## Summary of volume per atom and Drude plasma energy in crystals that contain ruthenium

Using VASP 6.6.1 with PBE, we computed volume per atom and Drude plasma energy for 6 crystals that contain ruthenium. The values follow. The mean atomic mass is not a calculated result but follows from the formula.

| crystal | volume per atom (Å³) | Drude plasma energy (eV) | mean atomic mass (u) |
|---|---|---|---|
| LaRu2Si2 (I4/mmm) | 17.951 | 4.125 | 79 |
| TiTaCoRu (P4mm) | 14.653 | 4.146 | 97 |
| Al3Ru2 (I4/mmm) | 13.812 | 4.204 | 57 |
| Al2CuIrRu2 (P4/mmm) | 13.432 | 5.336 | 85 |
| CoRu (P4/mmm) | 12.200 | 7.811 | 80 |
| Co2CuRu (P-6m2) | 12.015 | 5.492 | 71 |

A larger volume per atom mostly goes with a lower Drude plasma energy. One case against the tendency is CoRu versus Co2CuRu: volume per atom 12.200 Å³ against 12.015 Å³, but Drude plasma energy 7.811 eV against 5.492 eV, so the Drude plasma energy of CoRu is higher. With 7.811 eV, CoRu tops the table in Drude plasma energy. At the bottom is LaRu2Si2, with 4.125 eV.